This section reports calculated values of the minimum direct gap, electron affinity and ionisation energy for 9 films with (001) faces. All calculations were carried out in Quantum ESPRESSO 7.5 at the PBEsol level. Prior to these calculations, the structures had been relaxed with PBE.

| crystal | crystal structure | film | minimum direct gap (eV) | electron affinity (eV) | ionisation energy (eV) |
|---|---|---|---|---|---|
| Si2Ge3O10(001) | – | 7 Å, Si at the surface | 0.62 | 7.02 | 7.584 |
| HfGeO4(001) | I4_1/a | 7.9 Å | 3.71 | 4.08 | 7.552 |
| ScTaO4(001) | P2/c | 5.2 Å | 2.95 | 3.91 | 6.859 |
| SnSe(001) | rock salt | 12.0 Å | 0.45 | 3.78 | 4.231 |
| HfSiO4(001) | I4_1/a | 10.5 Å | 4.73 | 2.87 | 7.470 |
| ZrO2(001) | I4_1/amd | 5.4 Å | 3.63 | 2.47 | 5.944 |
| Sr2ZrHfO6(001) | P2_1/c | 5.9 Å | 3.25 | 1.84 | 5.038 |
| KNaTe(001) | Pnma | 4.7 Å | 1.93 | 1.29 | 3.218 |
| KF(001) | rock salt | 16.3 Å | 5.29 | 0.74 | 6.030 |

As a rule, though not without exceptions, a higher ionisation energy is accompanied by a larger electron affinity. A counterexample is provided by KF(001) and SnSe(001). The former has the higher ionisation energy, 6.030 eV as opposed to 4.231 eV, but the smaller electron affinity, 0.74 eV as opposed to 3.78 eV.